Using FLEUR, the Fermi velocity and density of states near the Fermi level were calculated at the LDA (VWN) level for 9 crystals that contain tin, and the values are summarised in the following table. The crystal structures used in these calculations had previously been relaxed with r2SCAN. The column for mean atomic mass requires no calculation, since it is fixed by the formula of each crystal.

```
crystal,structure,mean Fermi velocity (×10⁵ m/s),DOS within 0.2 eV of the Fermi level (states/eV per atom),mean atomic mass (u)
CoCu2Sn,Heusler,3.699,0.841,76.2
SiSn,R-3m,4.454,0.226,73.4
Li2Sn,antifluorite,6.365,0.665,44.2
Sn2C,antifluorite,7.541,0.269,83.1
MgAuSn,half-Heusler,9.840,0.347,113.3
Cu2SnSb,Cmmm,10.194,0.391,91.9
InCu2Sn,Cmmm,10.599,0.339,90.2
InCuSn,half-Heusler,11.691,0.376,99.0
AuSn,CsCl type,12.131,0.430,157.8
```

Values of the Fermi velocity range from 3.699 ×10⁵ m/s for CoCu2Sn to 12.131 ×10⁵ m/s for AuSn. The Fermi velocity and the mean atomic mass broadly increase together across the table. The comparison of Li2Sn with CoCu2Sn runs counter to this trend. Although Li2Sn has the higher Fermi velocity of the two (6.365 ×10⁵ m/s against 3.699 ×10⁵ m/s), its mean atomic mass is lower (44.2 u against 76.2 u).